**Table of mean nearest-neighbour distance and c-axis lattice thermal conductivity at 300 K: crystals of three elements**

Calculated with PET-OMat-S+D3(BJ) in UPET, the mean nearest-neighbour distance and c-axis lattice thermal conductivity at 300 K of 13 crystals of three elements are collected in the table below.

| crystal | mean nearest-neighbour distance (Å) | c-axis lattice thermal conductivity at 300 K (W/(m K)) |
|---|---|---|
| ZrGeO4 (I4_1/a) | 1.85 | 7.8 |
| InAgO2 (P6_3/mmc) | 2.11 | 15.3 |
| In7Sb3As4 (R3m) | 2.69 | 4.7 |
| Al5GaSb6 (P3m1) | 2.66 | 24.6 |
| Zn2TeS (P3m1) | 2.41 | 6.2 |
| MgZnTe2 (P-4m2) | 2.68 | 8.5 |
| Sr2AsI (R-3m) | 3.17 | 1.5 |
| HfSiO4 (I4_1/amd) | 1.71 | 20.3 |
| RbCdP (P4/nmm) | 2.96 | 1.4 |
| CsCdP (P4/nmm) | 3.00 | 1.0 |
| Cd3TeSe2 (I-4m2) | 2.69 | 2.6 |
| Ga4In3P7 (R3m) | 2.40 | 22.1 |
| Al2GaAs3 (P3m1) | 2.45 | 36.0 |

Where the c-axis lattice thermal conductivity at 300 K is higher, the mean nearest-neighbour distance is usually smaller. Al5GaSb6 and ZrGeO4 run against this tendency: Al5GaSb6 has the higher c-axis lattice thermal conductivity at 300 K (24.6 W/(m K) against 7.8 W/(m K)), yet its mean nearest-neighbour distance is larger, 2.66 Å against 1.85 Å.

Al2GaAs3 has the highest c-axis lattice thermal conductivity at 300 K, 36.0 W/(m K), while CsCdP has the lowest, 1.0 W/(m K). Split by whether they contain gallium, the crystals differ in mean c-axis lattice thermal conductivity at 300 K: 27.6 W/(m K) for those 3, 6.9 W/(m K) for the others.